Calculated bulk modulus and formation energy for crystals that contain nitrogen

The table lists bulk modulus and formation energy for 12 crystals that contain nitrogen. All values were calculated with HSE06 in the unnamed plane-wave code.

| crystal | structure | bulk modulus (GPa) | formation energy (eV/atom) |
|---|---|---|---|
| VMo2N3 | R32 | 393.67 | -0.6325 |
| WMo3N4 | P-6m2 | 389.66 | -0.2095 |
| VMo3N4 | P-3m1 | 386.55 | -0.5834 |
| Ta2WMoN4 | Amm2 | 385.64 | -0.7231 |
| TaNb2N3 | R32 | 358.97 | -1.2952 |
| Nb4CN3 | Fmm2 | 334.59 | -1.0441 |
| ZnWN2 | P6_3/mmc | 297.44 | -0.3147 |
| MgWN2 | P6_3/mmc | 287.76 | -0.9517 |
| YTaN2 | P6_3/mmc | 268.07 | -1.5602 |
| Zr3C2N | I4/mmm | 251.32 | -1.3411 |
| Cu3N | ReO3 type | 116.97 | 0.1943 |
| Mg2Sc6N | Fm-3m | 64.93 | -0.4771 |

Cu3N has the highest formation energy in the table, 0.1943 eV/atom. YTaN2 has the lowest formation energy, -1.5602 eV/atom. No clear trend connects bulk modulus with formation energy for these crystals.